The table below lists density and density of states near the Fermi level for 15 crystals that contain tellurium, calculated with PBE+D3(BJ) in VASP.

```json
[
  {"crystal": "Bi2TeO2 (R-3m)", "density (g/cm³)": 8.91, "DOS within 0.2 eV of the Fermi level (states/eV per atom)": 0.168},
  {"crystal": "PdTe (R-3m)", "density (g/cm³)": 8.84, "DOS within 0.2 eV of the Fermi level (states/eV per atom)": 0.522},
  {"crystal": "BiTe (rock salt)", "density (g/cm³)": 8.50, "DOS within 0.2 eV of the Fermi level (states/eV per atom)": 0.789},
  {"crystal": "NiTe2 (P6_3/mmc)", "density (g/cm³)": 7.72, "DOS within 0.2 eV of the Fermi level (states/eV per atom)": 0.511},
  {"crystal": "Hf2TiTe3Se3 (Cm)", "density (g/cm³)": 7.46, "DOS within 0.2 eV of the Fermi level (states/eV per atom)": 0.282},
  {"crystal": "HfTeS (C2/m)", "density (g/cm³)": 7.28, "DOS within 0.2 eV of the Fermi level (states/eV per atom)": 0.162},
  {"crystal": "ZrHfTe2Se2 (Cm)", "density (g/cm³)": 7.13, "DOS within 0.2 eV of the Fermi level (states/eV per atom)": 0.211},
  {"crystal": "Zn2Ga2Te5 (P-3m1)", "density (g/cm³)": 6.85, "DOS within 0.2 eV of the Fermi level (states/eV per atom)": 0.415},
  {"crystal": "BaZrTe6 (Amm2)", "density (g/cm³)": 6.79, "DOS within 0.2 eV of the Fermi level (states/eV per atom)": 0.388},
  {"crystal": "Ga3SbTe6 (R3m)", "density (g/cm³)": 6.70, "DOS within 0.2 eV of the Fermi level (states/eV per atom)": 0.410},
  {"crystal": "GaHgTe2 (P-6m2)", "density (g/cm³)": 6.54, "DOS within 0.2 eV of the Fermi level (states/eV per atom)": 0.212},
  {"crystal": "NbTeS (P-3m1)", "density (g/cm³)": 6.41, "DOS within 0.2 eV of the Fermi level (states/eV per atom)": 0.613},
  {"crystal": "Sc2HgTe2O2 (R3m)", "density (g/cm³)": 6.29, "DOS within 0.2 eV of the Fermi level (states/eV per atom)": 0.335},
  {"crystal": "Ti2TeSe2S (P3m1)", "density (g/cm³)": 5.33, "DOS within 0.2 eV of the Fermi level (states/eV per atom)": 0.603},
  {"crystal": "TiTeS (P-3m1)", "density (g/cm³)": 5.17, "DOS within 0.2 eV of the Fermi level (states/eV per atom)": 0.574}
]
```

Density does not follow density of states near the Fermi level in any clear way across this table.